# Table of change in volume per atom, density of states near the Fermi level and distance to the site's neighbours: point defects in crystals that contain silicon

The table below lists the change in volume per atom, density of states near the Fermi level and distance to the site's neighbours of 10 point defects in crystals that contain silicon, all calculated with LDA in VASP 6.6.1.

```
crystal   crystal structure                      defect  change in volume (%)  DOS within 0.4 eV of the Fermi level (states/eV per atom)  mean distance to neighbours (Å)
Ti4Si3Ge               Cmmm                      25% Sc                 4.219                                                       0.67                            2.807
ZrPtSi2              Pmn2_1                    12.5% As                 2.918                                                       0.36                            2.767
Si                 I4_1/amd  In-doped, cell of 48 atoms                 1.478                                                       0.38                            2.749
TiVSi2                 Pmmm                     12.5% W                 0.957                                                       0.67                            2.702
Ni3PtSi4                 R3                      25% Ge                 2.817                                                       0.39                            2.658
NiPtSi2              Pmn2_1  Zn-doped, cell of 32 atoms                 1.584                                                       0.31                            2.637
MoSiGe               Pmn2_1                     12.5% W                 0.072                                                       0.13                            2.617
Si3Ge2C               I-4m2                      10% Sb                 1.739                                                       0.17                            2.496
Co3NiSi8               Pmmm  Zn-doped, cell of 24 atoms                 2.648                                                       0.19                            2.422
NbSi2C3                P3m1                     16.7% B                 1.741                                                       0.27                            2.070
```

Density of states near the Fermi level and distance to the site's neighbours broadly go together here: a higher density of states near the Fermi level usually comes with a larger distance to the site's neighbours. It does not hold for NbSi2C3 with 16.7% B against MoSiGe with 12.5% W: density of states near the Fermi level 0.27 states/eV per atom against 0.13 states/eV per atom, but distance to the site's neighbours 2.070 Å against 2.617 Å, so the distance to the site's neighbours of NbSi2C3 with 16.7% B is smaller.